The table below lists the density, minimum optical phonon frequency and maximum zone-centre phonon frequency without LO shift of 10 crystals that contain indium. All values were calculated with PBEsol in VASP.

```
crystal             density (g/cm³)  min. optical phonon at Γ (cm⁻¹)  max. phonon at Γ, no LO shift (cm⁻¹)
AlIn5As3N3 (P3m1)             5.882                             26.4                                 522.9
YInN2 (I4_1/amd)              7.121                            119.2                                 494.0
In2HgTe4 (I-4)                6.476                             38.6                                 173.4
In3NiCu (P3m1)                8.626                             92.7                                 213.6
Sc4InN5 (I4/mmm)              5.269                             88.5                                 630.0
InAu2Sb (Pmmn)               11.661                             29.1                                 176.1
InAgS2 (P3m1)                 4.938                             30.7                                 317.4
GaIn3Sb2AsP (Pmm2)            5.448                             38.5                                 298.3
InPtSn (Pmmn)                10.844                             43.9                                 171.3
Na2InAgF6 (Fm-3m)             3.767                           -131.9                                 514.2
```

The highest density in the table belongs to InAu2Sb (11.661 g/cm³), and the lowest belongs to Na2InAgF6 (3.767 g/cm³). In most cases, a higher density goes together with a lower maximum zone-centre phonon frequency without LO shift.

Compare AlIn5As3N3 and InAgS2: the density is higher for AlIn5As3N3 (5.882 g/cm³ as opposed to 4.938 g/cm³), yet the maximum zone-centre phonon frequency without LO shift of AlIn5As3N3 is higher, at 522.9 cm⁻¹ against 317.4 cm⁻¹. YInN2 and GaIn3Sb2AsP likewise go against the tendency. With a density of 7.121 g/cm³, YInN2 is above GaIn3Sb2AsP at 5.448 g/cm³. Even so, the maximum zone-centre phonon frequency without LO shift of YInN2 is higher: 494.0 cm⁻¹ against 298.3 cm⁻¹. Negative values in the phonon frequency table are the usual way of listing imaginary frequencies. Any such entry means the structure, as given, is not stable.